We calculate the band gaps of 10 crystals of space group P3m1 that contain arsenic with r2SCAN+D3(BJ), using VASP, and collect the results in the table below. All calculations use geometries relaxed beforehand with PBE. The formula alone fixes the mean atomic mass, so this column does not come from the calculations.

| crystal | band gap (eV) | mean atomic mass (u) |
|---|---|---|
| Al2AsP | 2.07 | 40.0 |
| Al3As2P | 1.76 | 43.6 |
| Ga3As2N | 0.00 | 62.2 |
| Ga3As2P | 0.96 | 65.0 |
| AlIn2AsP2 | 1.28 | 65.6 |
| AlGaInAs3 | 0.43 | 72.7 |
| In3AsPN | 0.00 | 77.4 |
| AlGaIn2As4 | 0.18 | 78.3 |
| In2AsN | 0.00 | 79.6 |
| Ga3SbAs2 | 0.00 | 80.1 |

- Averaged over the 5 crystals that contain phosphorus, the band gap comes to 1.21 eV. The other crystals give a mean of 0.12 eV.
- In general, a higher mean atomic mass goes with a smaller band gap in this table.
- AlGaInAs3 and Ga3As2N go against the tendency. The mean atomic mass of AlGaInAs3 is higher (72.7 u, compared with 62.2 u), and still its band gap is larger: 0.43 eV compared with 0.00 eV.